Computed density, volume per atom, Young's modulus and bulk modulus of crystals of space group Cmmm

The table below lists the density, volume per atom, Young's modulus and bulk modulus of 12 crystals of space group Cmmm, all calculated with SevenNet-0 in SevenNet.

```
crystal,density (g/cm³),volume per atom (Å³),Young's modulus (GPa),bulk modulus (GPa)
Sc2GaInN4,5.95,11.537,260,204.1
YSc2InN4,5.70,12.743,206,178.6
BaSrAl8,3.17,23.115,38,47.0
Ni3PdSi8,4.99,14.066,38,138.3
LaNiHgSi,8.45,20.953,73,81.3
PtRuO4,8.99,11.082,161,256.0
CoCu3,8.89,11.649,124,147.0
Fe7CoPt8,15.06,13.852,162,189.5
ZrHfS2O2,5.87,17.252,132,127.9
Na2YS2F,2.75,21.905,58,53.5
Na2YSe2F,3.56,24.274,61,49.4
NbW,13.41,17.136,117,247.6
```

Fe7CoPt8 shows the highest density in this set, 15.06 g/cm³, and Na2YS2F the lowest, 2.75 g/cm³. As a rule of thumb for this table, a higher density goes along with a higher bulk modulus, though not in every case.

One exception to this is LaNiHgSi, which has a higher density than YSc2InN4 (8.45 g/cm³ against 5.70 g/cm³), yet its bulk modulus of 81.3 GPa is lower than the 178.6 GPa of YSc2InN4. A further exception is found in CoCu3 and Sc2GaInN4, where CoCu3 has the higher density of the two (8.89 g/cm³ versus 5.95 g/cm³) while its bulk modulus (147.0 GPa) is lower than that of Sc2GaInN4 (204.1 GPa). Averaged over the 3 crystals that contain yttrium, the density is 4.00 g/cm³, compared with 8.31 g/cm³ for the rest. PtRuO4 and CoCu3 have nearly the same density, 8.99 g/cm³ and 8.89 g/cm³, yet their bulk modulus differs clearly, at 256.0 GPa and 147.0 GPa.